**Films with (101) faces: density of states near the Fermi level and surface energy**

The table lists the density of states near the Fermi level and surface energy of 10 films with (101) faces. We calculate all values with PBE in GPAW.

```
crystal        crystal structure    film  DOS within 0.2 eV of the Fermi level (states/eV per atom)  surface energy (J/m²)
NiRu(101)                 P4/mmm  17.0 Å                                                       1.50                  2.004
MnGa(101)                 P4/mmm  10.9 Å                                                       0.62                  1.281
TiSb2(101)                I4/mcm  11.0 Å                                                       0.65                  0.940
SrCo2As2(101)             I4/mmm  11.1 Å                                                       0.83                  0.911
HfNbO4(101)               P4/mmm   5.8 Å                                                       0.72                  0.826
CoSn2(101)                I4/mcm  10.4 Å                                                       0.80                  0.736
Sn(101)                 I4_1/amd  14.2 Å                                                       0.49                  0.366
SiGePb4(101)              P4/mmm   8.3 Å                                                       0.60                  0.343
In(101)                   I4/mmm  16.6 Å                                                       0.51                  0.303
NaBi(101)                 P4/mmm   8.5 Å                                                       0.39                  0.278
```

The density of states near the Fermi level ranges from 0.39 states/eV per atom for NaBi(101) up to 1.50 states/eV per atom for NiRu(101). Most crystals follow one pattern here: the higher the density of states near the Fermi level, the higher the surface energy. CoSn2(101) does not follow this trend. Its density of states near the Fermi level is higher than that of MnGa(101) (0.80 states/eV per atom against 0.62 states/eV per atom), but its surface energy is lower (0.736 J/m² against 1.281 J/m²).